## Exercise on films that contain manganese: net spin moment per atom and work function

Using SIESTA at the LDA level, we computed the net spin moment per atom and work function of 7 films that contain manganese. The table collects these results.

```
crystal,crystal structure,film,net moment per atom (μB),work function (eV)
MnAu2(001),I4/mmm,13.0 Å,1.348,4.9
MnZnS2(110),P4/mmm,9.8 Å,1.043,4.1
MnZn2Ni3(110),–,"12 Å, Mn at the surface",0.750,4.5
MnPtSb(110),half-Heusler,4.4 Å,1.348,4.6
MnNiSb(110),half-Heusler,8.2 Å,1.322,4.4
MnFe2Co3(010),–,"12 Å, Mn at the surface",2.134,4.9
CaMn2AsP(11-20),P3m1,3.7 Å,1.213,3.8
```

Compare the work function with the net spin moment per atom: where one is larger, the other is usually larger too. The tendency does not hold for MnZn2Ni3(110) and CaMn2AsP(11-20). The work function of MnZn2Ni3(110) is larger, 4.5 eV against 3.8 eV, but its net spin moment per atom, 0.750 μB, is smaller than that of CaMn2AsP(11-20), 1.213 μB.